Computed band gap, elastic constant C33 and lattice parameter a of crystals of space group I-4m2 that contain phosphorus

The values of band gap, elastic constant C33 and lattice parameter a in the table come from PBEsol calculations in the unnamed plane-wave code on 13 crystals of space group I-4m2 that contain phosphorus.

| crystal | band gap (eV) | C33 (GPa) | a (Å) |
|---|---|---|---|
| AlGa2In2P5 | 1.323 | 115.1 | 3.9678 |
| Al5As2P3 | 1.310 | 118.6 | 3.9282 |
| Al2In3P5 | 1.208 | 104.3 | 4.0398 |
| Al2InAs2P | 1.178 | 99.7 | 4.0584 |
| Ga2InP3 | 1.140 | 120.3 | 3.9416 |
| Al2CuPSe2 | 0.919 | 105.1 | 3.8900 |
| Ga2CuPS2 | 0.416 | 121.4 | 3.7671 |
| AlIn4As3P2 | 0.370 | 89.5 | 4.1863 |
| In3AsP2 | 0.222 | 89.4 | 4.2085 |
| Ga2CuPSe2 | 0.161 | 107.5 | 3.8889 |
| In5Bi2P3 | 0.000 | 70.7 | 4.3767 |
| In2CuPSe2 | 0.000 | 83.6 | 4.1254 |
| GaIn2Sb2P | 0.000 | 77.1 | 4.3618 |

Crystals with a higher elastic constant C33 mostly have a smaller lattice parameter a. Ga2InP3 and Ga2CuPSe2 run against this tendency: Ga2InP3 has the higher elastic constant C33 of the two (120.3 GPa against 107.5 GPa), yet its lattice parameter a, 3.9416 Å, is larger than that of Ga2CuPSe2, 3.8889 Å.